## Crystals that contain oxygen: density, volume per atom and density of states near the Fermi level

Below are density, volume per atom and density of states near the Fermi level for 9 crystals that contain oxygen. Every value comes from LDA+U calculations done in VASP.

```
crystal,structure,density (g/cm³),volume per atom (Å³),DOS within 0.2 eV of the Fermi level (states/eV per atom)
WO2,P4_2/mnm,11.048,10.814,0.25
PbSO,P4/nmm,8.502,16.617,0.69
CdO,rock salt,8.450,12.618,0.22
MoO2,P4_2/mnm,6.236,11.357,0.05
SnSO,P4/nmm,6.100,15.133,0.43
NbO2,P4_2/mnm,5.888,11.743,0.51
MoSO,P4/nmm,5.866,13.589,0.53
GeSO,P4/nmm,5.105,13.086,0.51
LiTiO2,P-3m1,3.984,9.045,0.34
```

Set side by side, density of states near the Fermi level and volume per atom mostly move in the same direction, a higher density of states near the Fermi level going with a larger volume per atom. An exception is LiTiO2 against CdO. Its density of states near the Fermi level is higher (0.34 states/eV per atom against 0.22 states/eV per atom), yet its volume per atom is smaller (9.045 Å³ against 12.618 Å³). For GeSO 13.086 Å³, SnSO 15.133 Å³, PbSO 16.617 Å³, where only one element changes down a group, the volume per atom rises steadily. Averaged over the 4 crystals that contain sulfur, the volume per atom is 14.606 Å³. The remaining crystals average 11.115 Å³.